## Results for crystals that contain selenium: formation energy, shear modulus and longitudinal speed of sound

Listed below are 8 crystals that contain selenium together with their formation energy, shear modulus and longitudinal speed of sound, as obtained from calculations with r2SCAN in VASP.

```
crystal     structure  formation energy (eV/atom)  shear modulus (GPa)  longitudinal speed of sound (km/s)
Mg5Se4S          Immm                     -1.4970                 48.7                               5.844
Pb4SeS3          Pmmm                     -0.6716                 31.3                               3.583
Pb4Te3Se         Pmmm                     -0.5400                 26.7                               3.157
Ga4Te2SeS3         Cm                     -0.6808                 21.1                               3.622
Mg3SeS2          Imm2                     -1.5881                 20.5                               5.767
MgCdSe2           R3m                     -1.1078                 16.4                               4.051
MgHgSe2         P-4m2                     -0.8451                 15.6                               3.522
In2CdSe4          I-4                     -0.7332                 15.6                               3.095
```

In general, the formation energy is lower where the longitudinal speed of sound is higher. The trend does not hold for all pairs. The longitudinal speed of sound of Pb4SeS3 is higher than that of In2CdSe4 (3.583 km/s against 3.095 km/s), but its formation energy is higher (-0.6716 eV/atom against -0.7332 eV/atom). The highest formation energy in the table belongs to Pb4Te3Se (-0.5400 eV/atom), whereas the lowest formation energy is found for Mg3SeS2 (-1.5881 eV/atom).